### Values of minimum direct gap and Debye temperature for crystals that contain tin

Calculated minimum direct gap and Debye temperature are given here for 7 crystals that contain tin. The method is PBEsol, and the program is the unnamed code. A calculated crystal need not be one that can be made. Several of these exist only on paper.

| crystal | structure | minimum direct gap (eV) | elastic Debye temperature (K) |
|---|---|---|---|
| MgCdGeSnO6 | R3 | 1.7 | 551.02 |
| Zr2AuRhSn2 | R3m | 1.1 | 305.68 |
| Si4Sn | C2/m | 0.4 | 446.06 |
| SnPb3Te2Se2 | R3m | 0.2 | 203.73 |
| MgAg2SnS4 | I-42m | 0.4 | 218.91 |
| Si5SnN8 | Pm | 3.1 | 703.33 |
| Ge2SnN4 | Cc | 0.9 | 480.46 |

The table shows a tendency. As the Debye temperature grows, the minimum direct gap mostly grows as well. One exception is Si4Sn. Its Debye temperature of 446.06 K exceeds the 305.68 K of Zr2AuRhSn2. Its minimum direct gap, 0.4 eV, is nevertheless smaller than the 1.1 eV of Zr2AuRhSn2. The Debye temperature is highest for Si5SnN8 (703.33 K). It is lowest for SnPb3Te2Se2 (203.73 K).